This entry holds the minimum direct gap, density and mean nearest-neighbour distance of 9 crystals of space group Pmm2, as calculated with AM05 in SIESTA 5.4.2. The mean atomic masses were worked out from the formulas alone.

```
crystal    mean atomic mass (u)  minimum direct gap (eV)  density (g/cm³)  mean nearest-neighbour distance (Å)
Pb2SeS                   131.36                      0.3             7.84                                 3.03
Cd4Te3Se                 113.93                      0.6             5.79                                 2.73
YAgTeS                    89.11                      0.6             5.95                                 2.66
AlInSbAs                  84.62                      0.2             4.84                                 2.60
AlInSbP                   73.63                      0.3             4.45                                 2.54
GaIn3AsP3                 72.75                      0.4             4.79                                 2.52
GaInAsP                   72.61                      0.3             4.95                                 2.47
Ga4As3P                   66.83                      0.7             4.95                                 2.42
Al4As3P                   45.46                      1.4             3.35                                 2.43
```

There is a tendency for mean nearest-neighbour distance and mean atomic mass to go up together, with some exceptions. Al4As3P and Ga4As3P go against this tendency. Al4As3P has the larger mean nearest-neighbour distance (2.43 Å against 2.42 Å), yet its mean atomic mass is lower (45.46 u against 66.83 u). Pb2SeS has the largest mean nearest-neighbour distance here, at 3.03 Å, and Ga4As3P the smallest, at 2.42 Å.